The surface energy and mean nearest-neighbour distance of films with (100) faces

The table below lists the surface energy and mean nearest-neighbour distance of 19 films with (100) faces, calculated with PET-OMAD-S in UPET 0.3.1.

```
crystal          crystal structure    film  surface energy (J/m²)  mean nearest-neighbour distance (Å)
AlIn4As3P2(100)                 C2  18.7 Å                  0.856                                 2.51
Al3Sn(100)                  I4/mmm   4.3 Å                  0.665                                 2.89
LiLaTiO4(100)               P4/nmm   3.8 Å                  0.673                                 1.98
TiSi(100)                     Cmmm   7.3 Å                  1.648                                 2.63
SrTiO3(100)                 I4/mcm  11.0 Å                  1.045                                 1.98
SnSb(100)                     Pmna   6.0 Å                  0.276                                 2.91
CoNiB2(100)                   C2/m   7.2 Å                  2.402                                 1.93
ZrSiS(100)                  P4/nmm  12.4 Å                  1.734                                 2.55
AlGa2Sb3(100)                 Imm2   4.3 Å                  0.489                                 2.61
NbPd3(100)                  I4/mmm   5.8 Å                  2.247                                 2.70
IrW(100)                      Pmma   8.9 Å                  2.820                                 2.64
NbW(100)                      Cmmm   8.1 Å                  3.307                                 2.68
CoNiCuMo(100)                I-4m2   5.4 Å                  2.687                                 2.44
Pt3Ge2(100)                   Cmcm   3.5 Å                  0.981                                 2.37
Sc3Al2N5(100)                 C2/m   8.8 Å                  2.950                                 1.99
AlIn2As3(100)                I-4m2   8.4 Å                  0.587                                 2.54
VW(100)                       Cmmm   9.3 Å                  3.601                                 2.56
SiGeO4(100)                 Pmn2_1   7.0 Å                  2.424                                 1.76
CaZn2Ge2(100)               P4/nmm   6.3 Å                  0.788                                 2.62
```

In the table, VW(100) has the highest surface energy and SnSb(100) the lowest, with values of 3.601 J/m² and 0.276 J/m² respectively. In this table, the mean nearest-neighbour distance and the surface energy show no clear relation to each other.

The crystals LiLaTiO4(100) and Sc3Al2N5(100) have nearly the same mean nearest-neighbour distance, 1.98 Å and 1.99 Å, yet their surface energy differs clearly, at 0.673 J/m² for LiLaTiO4(100) and 2.950 J/m² for Sc3Al2N5(100). The 3 crystals that contain tungsten have a mean surface energy of 3.243 J/m², while the remaining ones average 1.403 J/m².